Calculated maximum shift of a host atom, outward shift of the neighbours and density of states near the Fermi level for 10 point defects in crystals that contain antimony (r2SCAN, VASP).

| crystal | crystal structure | defect | max. shift of a host atom (Å) | mean outward shift of neighbours (Å) | DOS within 0.4 eV of the Fermi level (states/eV per atom) |
|---|---|---|---|---|---|
| Ga2InBi2Sb | P3m1 | Sb vacancy, cell of 23 atoms | 0.8 | -0.35 | 0.217 |
| SbTe2I | Pmma | Sb vacancy, cell of 31 atoms | 0.5 | -0.27 | 0.406 |
| GaIn3Sb4 | R3m | In vacancy (site 1 of 3), cell of 31 atoms | 0.4 | -0.33 | 0.305 |
| AgSbTe2 | R-3m | Te vacancy, cell of 27 atoms | 0.3 | -0.14 | 0.230 |
| SrCd2Sb2 | P-3m1 | Cd-on-Sb antisite, cell of 30 atoms | 0.3 | -0.01 | 0.160 |
| Al2Ga2SbN3 | Pm | Sb-on-Ga antisite (next to 1 N), cell of 32 atoms | 0.3 | -0.09 | 0.105 |
| NiSbS | P2_13 | Sb-on-S antisite, cell of 24 atoms | 0.2 | 0.13 | 0.415 |
| TiSb2 | I4/mcm | Sb vacancy, cell of 23 atoms | 0.1 | 0.07 | 0.530 |
| Ru3Sb | Cu3Au type | Ru-on-Sb antisite, cell of 32 atoms | 0.1 | -0.09 | 1.317 |
| Nb3Sb | Pm-3n | Sb vacancy, cell of 31 atoms | 0.0 | -0.02 | 0.881 |

The density of states near the Fermi level broadly runs against the maximum shift of a host atom: a larger maximum shift of a host atom usually comes with a lower density of states near the Fermi level. Against the trend, the Sb vacancy in SbTe2I has a density of states near the Fermi level of 0.406 states/eV per atom, higher than the 0.160 states/eV per atom of the Cd-on-Sb antisite in SrCd2Sb2, even though its maximum shift of a host atom of 0.5 Å is larger than the 0.3 Å of the Cd-on-Sb antisite in SrCd2Sb2.